## Crystals that contain aluminium and their calculated minimum direct gaps

The table lists the minimum direct gaps of 7 crystals that contain aluminium, calculated with PBE in VASP. The mean atomic mass requires no calculation beyond the formula and is given for reference.

\begin{tabular}{lrrr}
\hline
crystal & structure & minimum direct gap (eV) & mean atomic mass (u) \\
\hline
AlBP2 & Pm & 0.66 & 25 \\
ScAl2GaSb4 & Cm & 0.74 & 82 \\
Al2CoO4 & spinel & 1.15 & 25 \\
Al7Sb3As3P & P1 & 1.53 & 58 \\
ScAlGa2N4 & Cm & 2.56 & 33 \\
AlGaO3 & R3 & 3.74 & 29 \\
Y2ScAlO6 & Cm & 3.82 & 35 \\
\hline
\end{tabular}

Comparing minimum direct gap with mean atomic mass across the table reveals no clear trend. In terms of minimum direct gap, Y2ScAlO6 (3.82 eV) and AlBP2 (0.66 eV) mark the two ends of the range.